# Crystals that contain indium: calculated formation energy, minimum optical phonon frequency and estimated Vickers hardness

For 11 crystals that contain indium, the table gives the formation energy, minimum optical phonon frequency and estimated Vickers hardness as we calculate them with PET-OMAD-S, using UPET. Unlike the other columns, the mean atomic mass follows directly from the formula.

| crystal | structure | mean atomic mass (u) | formation energy (eV/atom) | min. optical phonon at Γ (cm⁻¹) | estimated Vickers hardness (GPa) |
|---|---|---|---|---|---|
| In4BSb4As | R3m | 103.2 | 0.151 | 24.97 | 3.14 |
| AlGa4In3As8 | Pm | 78.1 | -0.268 | 32.97 | 4.63 |
| In7Sb4As3 | Cm | 108.3 | -0.114 | 33.94 | 3.08 |
| AlIn6As7 | I-4m2 | 88.6 | -0.224 | 34.53 | 3.95 |
| AlIn2BAs4 | Cm | 70.9 | -0.018 | 36.96 | 4.96 |
| Ga2InAs3 | P3m1 | 79.8 | -0.249 | 39.48 | 4.61 |
| In6SbAs5 | Cm | 98.8 | -0.170 | 39.58 | 3.68 |
| Al4GaIn2As7 | Imm2 | 66.6 | -0.337 | 41.78 | 4.77 |
| AlIn4N5 | R3m | 55.6 | -0.234 | 52.76 | 8.31 |
| In5AsP4 | Cm | 77.3 | -0.201 | 53.07 | 4.58 |
| AlIn2P3 | I-4m2 | 58.3 | -0.313 | 63.63 | 5.09 |

The estimated Vickers hardness ranges from 3.08 GPa for In7Sb4As3 to 8.31 GPa for AlIn4N5. We see mean atomic mass and estimated Vickers hardness move in opposite directions in most rows: a crystal with a higher mean atomic mass usually has a lower estimated Vickers hardness. The tendency does not hold for AlGa4In3As8 and In5AsP4. Although AlGa4In3As8 has the higher mean atomic mass of the two, 78.1 u against 77.3 u, its estimated Vickers hardness of 4.63 GPa is higher than the 4.58 GPa of In5AsP4. We split the table into the 3 crystals that contain antimony and the others. The mean estimated Vickers hardness is 3.30 GPa for the first group and 5.11 GPa for the second.